**Computed density, mean nearest-neighbour distance and maximum atomic spin moment for crystals of space group C2/m that contain oxygen**

With r2SCAN in the unnamed code, the density, mean nearest-neighbour distance and maximum atomic spin moment were calculated for 12 crystals of space group C2/m that contain oxygen. The table collects the results. Unlike the other columns, the mean atomic mass was not calculated but taken from the formula.

| crystal | density (g/cm³) | mean nearest-neighbour distance (Å) | mean atomic mass (u) | max. spin moment of an atom (μB) |
|---|---|---|---|---|
| V3WO8 | 6.2 | 1.93 | 38.72 | 1.29 |
| Cu2Ag2TeO6 | 6.2 | 1.99 | 51.49 | 0.65 |
| AlNi2Cu3O6 | 5.9 | 1.84 | 35.92 | 1.15 |
| BaSrCo4O6 | 5.5 | 1.98 | 46.39 | 0.92 |
| V3MoO8 | 5.1 | 1.93 | 31.40 | 1.21 |
| Na2Cu2TeO6 | 4.9 | 2.01 | 36.06 | 0.65 |
| Co2As2O7 | 4.8 | 1.76 | 34.52 | 2.68 |
| NaCrO2 | 4.4 | 2.09 | 26.75 | 2.42 |
| LiCrO2 | 4.4 | 2.02 | 22.73 | 2.38 |
| Mg2VO3 | 4.3 | 2.09 | 24.59 | 2.28 |
| KCrO2 | 4.3 | 2.18 | 30.77 | 2.44 |
| Li2V2MnFeO8 | 3.8 | 1.79 | 25.32 | 4.05 |

The maximum atomic spin moment increases steadily down the group: LiCrO2 2.38 μB, NaCrO2 2.42 μB, KCrO2 2.44 μB. On the whole, maximum atomic spin moment and density move in opposite directions: where the maximum atomic spin moment is larger, the density tends to be lower. Not every pair follows this. V3WO8 has a larger maximum atomic spin moment than Na2Cu2TeO6, 1.29 μB against 0.65 μB, yet its density is higher: 6.2 g/cm³ against 4.9 g/cm³. Co2As2O7 and Mg2VO3 form a further exception. The maximum atomic spin moment of Co2As2O7, 2.68 μB, is larger than the 2.28 μB of Mg2VO3, whereas the density of Co2As2O7, 4.8 g/cm³, is higher than the 4.3 g/cm³ of Mg2VO3. A mean maximum atomic spin moment of 0.82 μB is found for the 3 crystals that contain copper, and one of 2.19 μB for all others.